### Calculated elastic constant C13 and formation energy for crystals of space group R-3m

I ran MACE-MPA-0 calculations in MACE 0.3.16 for 13 crystals of space group R-3m, and the table collects the resulting elastic constant C13 and formation energy.

| crystal | C13 (GPa) | formation energy (eV/atom) |
|---|---|---|
| Cu5Ir | 20.3 | 0.3775 |
| Li7AuO4 | 20.9 | -1.4650 |
| ZrSnH4 | 38.2 | -0.1515 |
| TiSnN2 | 62.5 | -0.4284 |
| LiCuO2 | 62.9 | -1.1475 |
| Fe4Co3 | 68.3 | 0.0782 |
| CoAgAs4 | 76.4 | 0.0950 |
| AlMo | 77.0 | -0.0094 |
| Ni4CuAgSn2 | 88.6 | -0.0887 |
| Fe3Ru3S8 | 107.7 | -0.2950 |
| Co2RhIr | 121.3 | 0.0708 |
| Ti4FeCoIr2 | 126.0 | -0.6602 |
| Al2FeCo4Mo | 150.2 | -0.2629 |

Comparing the formation energy with the elastic constant C13 across the table, no obvious trend shows up. The formation energy is highest for Cu5Ir, with 0.3775 eV/atom, and lowest for Li7AuO4, with -1.4650 eV/atom.